Computed band gap, electron affinity and ionisation energy of films with (10-10) faces

For 9 films with (10-10) faces, the band gap, electron affinity and ionisation energy were computed with VASP using HSE06. The values are collected in the table below. The crystal structures had been relaxed beforehand with PBEsol.

| crystal | crystal structure | film | band gap (eV) | electron affinity (eV) | ionisation energy (eV) |
|---|---|---|---|---|---|
| Mg2ZnO3(10-10) | P-3m1 | 7.8 Å | 1.17 | 3.80 | 4.97 |
| ZnS(10-10) | – | 10 Å, S at the surface | 3.53 | 3.10 | 6.64 |
| SiC(10-10) | P6_3mc | 10.7 Å, H-capped | 3.57 | 2.06 | 5.63 |
| ZnSe(10-10) | – | 10 Å, Se at the surface | 2.85 | 3.40 | 6.25 |
| Cd3Se2S(10-10) | – | 11 Å, S at the surface | 2.24 | 4.18 | 6.41 |
| ZnHgSe2(10-10) | P6_3mc | 3.6 Å | 1.87 | 3.98 | 5.85 |
| InP(10-10) | wurtzite | 14.4 Å | 1.72 | 3.80 | 5.53 |
| Pb6SeS5(10-10) | P-3m1 | 10.9 Å | 1.28 | 3.85 | 5.13 |
| Al4As3P(10-10) | – | 14 Å, P at the surface | 2.27 | 3.67 | 5.94 |

Within this set, Cd3Se2S(10-10) shows the largest electron affinity and SiC(10-10) the smallest. Broadly speaking, band gap and electron affinity move in opposite directions: the crystals whose band gap is larger mostly show a smaller electron affinity. A comparison of Cd3Se2S(10-10) with Mg2ZnO3(10-10) runs the other way. With 2.24 eV against 1.17 eV, the band gap of Cd3Se2S(10-10) is larger, while its electron affinity, 4.18 eV against 3.80 eV, is larger. Despite an almost equal band gap, 3.53 eV for ZnS(10-10) and 3.57 eV for SiC(10-10), the two crystals show a distinctly different electron affinity: 3.10 eV and 2.06 eV, respectively.